**Maximum shift of a host atom and outward shift of the neighbours: results for point defects in crystals that contain silver**

Here are the calculated maximum shift of a host atom and outward shift of the neighbours of 12 point defects in crystals that contain silver. Method: r2SCAN, run in VASP.

| crystal | crystal structure | defect | max. shift of a host atom (Å) | mean outward shift of neighbours (Å) |
|---|---|---|---|---|
| AgSbTe2 | R-3m | Te vacancy, cell of 27 atoms | 0.30 | -0.135 |
| LiAlAg2 | Heusler | Li vacancy, cell of 31 atoms | 0.07 | -0.073 |
| Al9CuAg2 | P4/mmm | Al vacancy (site 3 of 4), cell of 23 atoms | 0.23 | -0.058 |
| ScAg | CsCl type | Ag vacancy, cell of 31 atoms | 0.06 | -0.058 |
| Na3In2Ag | Fd-3m | Na vacancy, cell of 23 atoms | 0.13 | -0.036 |
| Ta2Cu3Ag | P3m1 | Cu-on-Ag antisite, cell of 24 atoms | 0.10 | -0.035 |
| AlAg | P4/mmm | Al vacancy (next to 4 Ag and 8 Al), cell of 23 atoms | 0.05 | -0.019 |
| SrAg2Ge2 | I4/mmm | Ag-on-Sr antisite, cell of 25 atoms | 0.11 | -0.011 |
| AgInTe2 | R-3m | Te-on-Ag antisite, cell of 28 atoms | 0.11 | 0.067 |
| Cs2InAgBr6 | Fm-3m | Ag-on-In antisite, cell of 40 atoms | 0.09 | 0.095 |
| SrAg2Si2 | I4/mmm | Si vacancy, cell of 24 atoms | 0.15 | 0.127 |
| CuAgPO4 | P2_1/c | Cu vacancy, cell of 27 atoms | 0.62 | 0.269 |

The largest outward shift of the neighbours is found for the Cu vacancy in CuAgPO4 (0.269 Å), the smallest outward shift of the neighbours for the Te vacancy in AgSbTe2 (-0.135 Å). The outward shift of the neighbours and the maximum shift of a host atom show no clear relation in this table.